Elastic constant C33, maximum zone-centre phonon frequency without LO shift and lattice parameter a for a set of crystals of space group P-4m2 that contain phosphorus

Calculated elastic constant C33, maximum zone-centre phonon frequency without LO shift and lattice parameter a are tabulated for 15 crystals of space group P-4m2 that contain phosphorus. Calculations were done with PET-OMat-S in UPET.

```
crystal    C33 (GPa)  max. phonon at Γ, no LO shift (cm⁻¹)  a (Å)
InAuP2         52.29                                 319.5   4.43
In6Sb5P        59.39                                 254.5   4.61
In2AsP         77.42                                 281.1   4.29
Al2SbP         97.09                                 371.1   4.14
Li2MnCoP2     105.47                                 400.9   3.70
Ga2AsP        106.58                                 331.5   3.98
Al2AsP        112.69                                 403.4   3.97
Li2HfCoP2     113.22                                 358.3   3.85
Al3AsP2       116.60                                 461.3   3.95
GaAlP2        122.95                                 424.2   3.90
InBP2         173.29                                 617.8   3.59
Ni2PCl        205.05                                 479.2   3.08
InB3P4        206.69                                 736.0   3.36
GaBP2         208.74                                 662.7   3.51
Co2PCl        263.11                                 382.1   2.91
```

InB3P4 has the highest maximum zone-centre phonon frequency without LO shift in the table, at 736.0 cm⁻¹. In6Sb5P has the lowest, at 254.5 cm⁻¹. A tendency is seen: as the elastic constant C33 rises, the maximum zone-centre phonon frequency without LO shift mostly rises with it. The trend is not followed by Co2PCl and Al3AsP2. The elastic constant C33 of Co2PCl is higher (263.11 GPa, against 116.60 GPa for Al3AsP2), while the maximum zone-centre phonon frequency without LO shift of Co2PCl, at 382.1 cm⁻¹, is lower than the 461.3 cm⁻¹ of Al3AsP2. A close match in elastic constant C33 is found for Ni2PCl and InB3P4, at 205.05 GPa and 206.69 GPa. In maximum zone-centre phonon frequency without LO shift they are clearly apart, at 479.2 cm⁻¹ and 736.0 cm⁻¹. Down one group of the periodic table, with all else fixed, the maximum zone-centre phonon frequency without LO shift decreases steadily: Al2AsP 403.4 cm⁻¹, Ga2AsP 331.5 cm⁻¹, In2AsP 281.1 cm⁻¹.